## Calculated mean nearest-neighbour distance, band gap and density of states near the Fermi level of crystals that contain sulfur

The table below lists the mean nearest-neighbour distance, band gap and density of states near the Fermi level of 13 crystals that contain sulfur, as calculated with PBEsol in Quantum ESPRESSO 7.5.

```
crystal            mean nearest-neighbour distance (Å)  band gap (eV)  DOS within 0.2 eV of the Fermi level (states/eV per atom)
Ba2NiPtS6 (P3m1)                                 2.488           0.00                                                      0.134
CdPbS2 (P4/mmm)                                  2.830           0.00                                                      0.142
RbIrS2 (R-3m)                                    2.560           0.00                                                      0.344
Zr2SN (R-3m)                                     2.364           0.00                                                      0.388
Mn2NiSe2S (P3m1)                                 2.423           0.00                                                      0.443
KCu4S3 (P4/mmm)                                  2.420           0.00                                                      0.455
TaSO (Cmmm)                                      2.170           0.00                                                      0.484
RbCu4S3 (P4/mmm)                                 2.429           0.00                                                      0.490
Y2Co2S3O3 (P-4m2)                                2.123           0.00                                                      0.637
Y2Fe2S3O3 (P-4m2)                                2.134           0.00                                                      0.649
CoNiS3 (R-3)                                     2.205           0.00                                                      0.738
V2SeS (C2/m)                                     2.355           0.00                                                      0.987
BaPbSO6 (F-43m)                                  1.875           0.00                                                      1.272
```

There is a tendency for density of states near the Fermi level and mean nearest-neighbour distance to run in opposite directions: a higher density of states near the Fermi level generally comes with a smaller mean nearest-neighbour distance. An exception is RbCu4S3: its density of states near the Fermi level is higher than that of Zr2SN (0.490 states/eV per atom against 0.388 states/eV per atom), yet its mean nearest-neighbour distance is larger (2.429 Å against 2.364 Å). No crystal in the table exceeds CdPbS2 in mean nearest-neighbour distance, which reaches 2.830 Å there, and none falls below BaPbSO6, at 1.875 Å.